Calculated band gaps are given for 8 crystals that contain scandium. The calculations were done with r2SCAN in VASP. A separate method, PBE, was used earlier to relax the structures. Unlike the other columns, the mean atomic mass is taken from the formula. No calculation is needed for it.

| crystal | mean atomic mass (u) | band gap (eV) |
|---|---|---|
| ScCo4Si (P-6m2) | 51 | 0.0 |
| YScAlN3 (Imm2) | 34 | 1.0 |
| ScHf3 (P6_3/mmc) | 145 | 0.0 |
| SrScCu10 (P6/mmm) | 64 | 0.0 |
| ScAl2N3 (Cm) | 23 | 4.0 |
| Sc2Hf2InN5 (R-3m) | 63 | 0.5 |
| Sc2GaInN4 (Pmmm) | 41 | 0.7 |
| Sc2AlInN4 (P2/m) | 36 | 1.9 |

When the crystals are compared, a larger band gap is usually matched by a lower mean atomic mass. Sc2Hf2InN5 is an exception. Its band gap is larger than that of ScCo4Si (0.5 eV against 0.0 eV). Yet its mean atomic mass, 63 u, is higher than that of ScCo4Si, 51 u. The crystals that contain aluminium number 3. A mean band gap of 2.3 eV is found for them, against 0.2 eV for the rest.